Crystals that contain silver, elastic constant C11, maximum zone-centre phonon frequency without LO shift and elastic constant C33

The 13 crystals that contain silver in the table are listed with their elastic constant C11, maximum zone-centre phonon frequency without LO shift and elastic constant C33. These were obtained from calculations with EAM in LAMMPS 22 Jul 2025.

```json
[
  {"crystal": "Co4Cu3Ag (I4/mmm)", "C11 (GPa)": 162, "max. phonon at Γ, no LO shift (cm⁻¹)": 277.32, "C33 (GPa)": 154.2},
  {"crystal": "AlCu7Ag8 (P3m1)", "C11 (GPa)": 161, "max. phonon at Γ, no LO shift (cm⁻¹)": 266.96, "C33 (GPa)": 166.0},
  {"crystal": "AlCu2Ag (R-3m)", "C11 (GPa)": 136, "max. phonon at Γ, no LO shift (cm⁻¹)": 265.98, "C33 (GPa)": 125.7},
  {"crystal": "Co2Ag (I4/mmm)", "C11 (GPa)": 235, "max. phonon at Γ, no LO shift (cm⁻¹)": 250.61, "C33 (GPa)": 175.7},
  {"crystal": "Fe2Ag3Pd3 (P4mm)", "C11 (GPa)": 184, "max. phonon at Γ, no LO shift (cm⁻¹)": 216.27, "C33 (GPa)": 177.4},
  {"crystal": "CuAg3 (I4/mmm)", "C11 (GPa)": 142, "max. phonon at Γ, no LO shift (cm⁻¹)": 187.13, "C33 (GPa)": 144.2},
  {"crystal": "NiAg (WC type)", "C11 (GPa)": 177, "max. phonon at Γ, no LO shift (cm⁻¹)": 226.08, "C33 (GPa)": 201.5},
  {"crystal": "CoCu2Ag (P3m1)", "C11 (GPa)": 170, "max. phonon at Γ, no LO shift (cm⁻¹)": 260.39, "C33 (GPa)": 232.6},
  {"crystal": "Al2Cu3Ag3 (R-3m)", "C11 (GPa)": 108, "max. phonon at Γ, no LO shift (cm⁻¹)": 241.82, "C33 (GPa)": 136.3},
  {"crystal": "Fe2Co3Ag3 (P4mm)", "C11 (GPa)": 196, "max. phonon at Γ, no LO shift (cm⁻¹)": 264.25, "C33 (GPa)": 159.8},
  {"crystal": "CuAgPt (P3m1)", "C11 (GPa)": 256, "max. phonon at Γ, no LO shift (cm⁻¹)": 207.02, "C33 (GPa)": 213.9},
  {"crystal": "Ta2Al5Ag (P4/mmm)", "C11 (GPa)": 115, "max. phonon at Γ, no LO shift (cm⁻¹)": 284.43, "C33 (GPa)": 100.8},
  {"crystal": "Ag5Pt3 (R-3m)", "C11 (GPa)": 277, "max. phonon at Γ, no LO shift (cm⁻¹)": 222.74, "C33 (GPa)": 224.3}
]
```

The elastic constant C33 ranges from 100.8 GPa for Ta2Al5Ag to 232.6 GPa for CoCu2Ag. In most cases, a crystal whose elastic constant C33 is higher also has a higher elastic constant C11. Compare CoCu2Ag with Co2Ag: the elastic constant C33 is 232.6 GPa and 175.7 GPa, so CoCu2Ag has the higher elastic constant C33. The elastic constant C11 of CoCu2Ag (170 GPa) is nevertheless lower than that of Co2Ag (235 GPa). The same deviation also occurs for NiAg and Fe2Co3Ag3. With 201.5 GPa, NiAg has the higher elastic constant C33 of the two (Fe2Co3Ag3: 159.8 GPa), yet its elastic constant C11 of 177 GPa is lower than the 196 GPa of Fe2Co3Ag3. Averaged over the 4 crystals that contain aluminium, the elastic constant C33 is 132.2 GPa. Averaged over the others, it is 187.1 GPa.